Sulfur-doped crystals that contain nitrogen: calculated density of states near the Fermi level and substitution energy

Using PBEsol in Quantum ESPRESSO, we computed the density of states near the Fermi level and substitution energy of 12 sulfur-doped crystals that contain nitrogen. The table summarizes what came out.

\begin{tabular}{lrrrr}
\hline
crystal & crystal structure & defect & DOS within 0.4 eV of the Fermi level (states/eV per atom) & substitution energy (eV) \\
\hline
AlGa3PN3 & P3m1 & S-doped, cell of 32 atoms & 0.1 & 1.8 \\
TaNb3N4 & P-6m2 & S-doped, cell of 32 atoms & 0.1 & 2.2 \\
Ta4N5 & I4/m & S-doped, cell of 36 atoms & 0.2 & 2.5 \\
AlInSbN & R3m & S-doped, cell of 28 atoms & 0.2 & -2.1 \\
HfTaNb2N4 & P3m1 & S-doped, cell of 32 atoms & 0.3 & 3.4 \\
Zr2CN & R-3m & S-doped, cell of 28 atoms & 0.3 & 1.6 \\
HfTiCN & R3m & S-doped, cell of 28 atoms & 0.3 & 0.0 \\
Ta4W2CN5 & Pm & S-doped, cell of 24 atoms & 0.3 & 2.9 \\
Nb2MoN3 & P-6m2 & S-doped, cell of 24 atoms & 0.3 & 2.0 \\
TiMo3C2N2 & P-3m1 & S-doped, cell of 32 atoms & 0.4 & -0.1 \\
In2SbN & P-4m2 & S-doped, cell of 32 atoms & 0.4 & -1.7 \\
Ti8CN3 & P-4m2 & S-doped, cell of 24 atoms & 0.5 & 2.3 \\
\hline
\end{tabular}

The density of states near the Fermi level and the substitution energy of these crystals do not follow each other in any clear way. The mean substitution energy is 2.8 eV among the 4 crystals that contain tantalum and 0.5 eV among those that do not.

The pure elements serve as the source and sink for exchanged atoms, and all defects are neutral.